The following 13 crystals of four elements are listed with their minimum direct gap and volume per atom, as calculated with LDA in the program SIESTA 5.4.2.

| crystal | structure | minimum direct gap (eV) | volume per atom (Å³) |
|---|---|---|---|
| Cs2CdPbI6 | Fm-3m | 1.511 | 42.598 |
| Zn2AlAgTe4 | I-42m | 1.148 | 28.622 |
| Al6Sb3As2P | P3m1 | 0.519 | 25.098 |
| Ge2Sn2Se3S | Pm | 0.749 | 23.343 |
| Zn5Hg3SeS7 | P3m1 | 0.346 | 21.450 |
| Mo4TeSe5S2 | P3m1 | 0.532 | 19.505 |
| AgBiNCl | R3m | 1.313 | 18.590 |
| Na3LiZn2S4 | Imm2 | 1.619 | 18.537 |
| HfSnPb2O6 | P4/mmm | 2.399 | 13.523 |
| Ca2YTaF12 | C222 | 4.441 | 12.356 |
| Al2GaInN4 | Amm2 | 1.984 | 11.617 |
| Na2TaNbO6 | R-3 | 2.322 | 11.485 |
| Li2Nb2PbO7 | I4/mmm | 2.086 | 11.431 |

The volume per atom ranges from 11.431 Å³ for Li2Nb2PbO7 to 42.598 Å³ for Cs2CdPbI6. Crystals with a larger volume per atom tend to have a smaller minimum direct gap. Cs2CdPbI6 and Zn5Hg3SeS7 go against this tendency. The volume per atom of Cs2CdPbI6 is larger (42.598 Å³ against 21.450 Å³), while its minimum direct gap is larger: 1.511 eV against 0.346 eV. The same holds for Ca2YTaF12 and Li2Nb2PbO7: although Ca2YTaF12 has a larger volume per atom, 12.356 Å³ compared with 11.431 Å³, its minimum direct gap (4.441 eV) is larger than that of Li2Nb2PbO7 (2.086 eV). A mean volume per atom of 12.146 Å³ is found for the 3 crystals that contain oxygen, against 22.172 Å³ for all other entries.

Some of the crystals considered here exist only on paper, and calculations like these do not show whether all of them can be made.